Take 13 crystals of space group C2/m. Their mean nearest-neighbour distance and formation energy, as listed below, were obtained from MACE-MPA-0 calculations in MACE.

| crystal | mean nearest-neighbour distance (Å) | formation energy (eV/atom) |
|---|---|---|
| Ti5Te8 | 2.7667 | -0.76 |
| Ta4VCr2N7 | 2.0867 | -0.85 |
| Sc2O3 | 2.0495 | -3.63 |
| Zr3GeO8 | 2.0064 | -3.01 |
| Sc3In2N5 | 2.2546 | -1.05 |
| Co6Ir | 2.4837 | 0.04 |
| Fe4Co2NiPt | 2.5421 | -0.04 |
| Cd2Sn3O8 | 2.1098 | -1.63 |
| Al6Cu | 2.7303 | -0.02 |
| Al6Au5Pd | 2.6273 | -0.39 |
| Ti2Mo5 | 2.7128 | -0.12 |
| LaNbO4 | 2.0138 | -3.16 |
| ZrHf3O8 | 2.0747 | -3.67 |

In the table, Ti5Te8 has the largest mean nearest-neighbour distance. That value is 2.7667 Å. At the other end sits Zr3GeO8, with 2.0064 Å. The formation energy and the mean nearest-neighbour distance tend to move together. A higher formation energy usually comes with a larger mean nearest-neighbour distance. There can be exceptions. Not every pair follows this. For Co6Ir, the formation energy is 0.04 eV/atom, above the -0.76 eV/atom of Ti5Te8. But the mean nearest-neighbour distance of Co6Ir is 2.4837 Å, which is smaller than the 2.7667 Å of Ti5Te8. Likewise for Zr3GeO8 compared with ZrHf3O8. The higher formation energy belongs to Zr3GeO8, with -3.01 eV/atom against -3.67 eV/atom. Its mean nearest-neighbour distance should then follow the tendency. Instead it is smaller, with 2.0064 Å against 2.0747 Å for ZrHf3O8.